# Calculated mean nearest-neighbour distance and maximum atomic spin moment of crystals of space group C2/m

So far, 7 crystals of space group C2/m have been calculated with r2SCAN in the unnamed code, and their mean nearest-neighbour distance and maximum atomic spin moment are listed in the table.

| crystal | mean nearest-neighbour distance (Å) | max. spin moment of an atom (μB) |
|---|---|---|
| Fe3Ni2 | 2.4185 | 2.9 |
| VAg4 | 2.8426 | 2.7 |
| MgVO2 | 2.0863 | 2.3 |
| KCrO2 | 2.1814 | 2.4 |
| LiCrO2 | 2.0184 | 2.4 |
| FeRu5Sn6 | 2.6655 | 3.0 |
| NaCrO2 | 2.0936 | 2.4 |

Looking across the table, mean nearest-neighbour distance and maximum atomic spin moment tend to rise together, although the trend is not strict. Against this trend, VAg4 has a larger mean nearest-neighbour distance than Fe3Ni2 (2.8426 Å and 2.4185 Å), but its maximum atomic spin moment of 2.7 μB is smaller than the 2.9 μB of Fe3Ni2. Among these crystals, FeRu5Sn6 has the largest maximum atomic spin moment (3.0 μB) and MgVO2 the smallest (2.3 μB).